### Comparing density of states near the Fermi level, band gap, density and volume per atom across crystals that contain barium

For 12 crystals that contain barium, we compute the density of states near the Fermi level, band gap, density and volume per atom with PBE, using GPAW, and collect the results in the table below.

| crystal | structure | DOS within 0.2 eV of the Fermi level (states/eV per atom) | band gap (eV) | density (g/cm³) | volume per atom (Å³) |
|---|---|---|---|---|---|
| BaCd3O4 | Pm-3m | 0.1 | 0.00 | 7.0 | 15.9 |
| BaHfAl4 | F-43m | 0.7 | 0.00 | 5.5 | 21.2 |
| BaCr2As2 | I4/mmm | 0.7 | 0.00 | 6.0 | 21.7 |
| BaLi2Si | Pmmn | 0.1 | 0.00 | 3.0 | 24.9 |
| BaAl2 | cubic Laves | 0.6 | 0.00 | 4.1 | 25.9 |
| BaScInSi2 | Cmmm | 0.5 | 0.00 | 4.7 | 25.1 |
| Ba2SbI | P4/mmm | 0.2 | 0.00 | 4.8 | 44.9 |
| BaSrNb2O6 | P4/mmm | 0.3 | 0.00 | 6.2 | 13.7 |
| Ba2Sb | I4/mmm | 0.6 | 0.00 | 5.0 | 44.1 |
| BaLuAl4Ge4 | P2/m | 0.2 | 0.00 | 5.2 | 22.9 |
| BaAgRhAs2 | I-4m2 | 0.7 | 0.00 | 7.2 | 23.0 |
| BaAl2SnO6 | P4/mmm | 0.2 | 0.00 | 6.1 | 11.1 |

The density and the volume per atom mostly move in opposite directions: a higher density usually comes with a smaller volume per atom. The trend breaks for Ba2SbI and BaLi2Si. Although the density of Ba2SbI is higher (4.8 g/cm³, compared with 3.0 g/cm³ for BaLi2Si), the volume per atom of Ba2SbI is larger (44.9 Å³, compared with 24.9 Å³). Although its atoms take up more room, Ba2SbI is denser than BaLi2Si because its mean atomic mass is higher (131 u compared with 45 u). Density equals mean atomic mass over volume per atom, so this difference decides the result. If we split the table, the 3 crystals that contain oxygen reach a mean volume per atom of 13.6 Å³, and the rest reach 28.2 Å³.